Calculations with PBE in the unnamed code gave the minimum optical phonon frequency, lattice parameter c and Young's modulus of the 8 crystals of space group C2/m that contain carbon shown below. The column of mean atomic mass derives from composition alone.

```
crystal,min. optical phonon at Γ (cm⁻¹),c (Å),Young's modulus (GPa),mean atomic mass (u)
Ta7NbC8,83.55,5.48,529,91
Ta4NbC5,99.53,7.76,527,88
HfTa2Mo2C5,83.75,7.74,471,79
HfTiMo2C4,115.52,5.44,460,58
HfTi5W2C8,86.65,5.36,481,55
Nb3CN2,100.87,5.46,397,53
Zr8CN7,121.59,5.65,383,52
Zr2NbMoC4,123.63,5.56,457,52
```

The minimum optical phonon frequency and the mean atomic mass broadly move in opposite directions across the table. An exception is Ta4NbC5. With a higher minimum optical phonon frequency than HfTa2Mo2C5 (99.53 cm⁻¹ and 83.75 cm⁻¹), it has the higher mean atomic mass (88 u and 79 u). Crystals that contain tantalum, 3 in number, show a mean minimum optical phonon frequency of 88.94 cm⁻¹, while the others show 109.65 cm⁻¹.

It should be kept in mind that such calculations do not establish whether these crystals can all be made. Some exist only on paper.